The table lists the formation energy and electronic permittivity of 11 crystals that contain zinc, calculated with r2SCAN in the unnamed plane-wave code.

```
crystal     structure  formation energy (eV/atom)  electronic relative permittivity
MgZnO2            R3m                     −2.2326                              3.48
Ba2ZnWO6        Fm-3m                     −2.7049                              4.57
HfZnCu2S4       I-42m                     −0.9643                              7.48
Mg3ZnF8          Immm                     −3.5219                              2.06
K4ZnP2           R-3m                     −0.5272                              4.24
MgZnCd2Te4         Pm                     −0.6754                              6.75
MgZnO2         Pmc2_1                     −2.2513                              3.39
MgZn4S4O         Imm2                     −1.2684                              5.03
ZnSiO3            R-3                     −2.3737                              3.54
Zn2GaAgS4       I-42m                     −0.8164                              5.85
BaZnSO           Cmcm                     −2.0625                              4.75
```

Mg3ZnF8 sits at the bottom of the formation energy range with −3.5219 eV/atom, and K4ZnP2 at the top with −0.5272 eV/atom. In most cases, the higher the electronic permittivity, the higher the formation energy. Compared with MgZnO2 (R3m), Ba2ZnWO6 has a higher electronic permittivity (4.57 versus 3.48) and yet a lower formation energy (−2.7049 eV/atom versus −2.2326 eV/atom). HfZnCu2S4 and K4ZnP2 likewise deviate from the trend. With 7.48, the electronic permittivity of HfZnCu2S4 is higher than the 4.24 of K4ZnP2, but the formation energy of HfZnCu2S4 is lower: −0.9643 eV/atom against −0.5272 eV/atom. Averaged over the 6 crystals that contain oxygen, the formation energy is −2.1489 eV/atom, against −1.3010 eV/atom for the rest.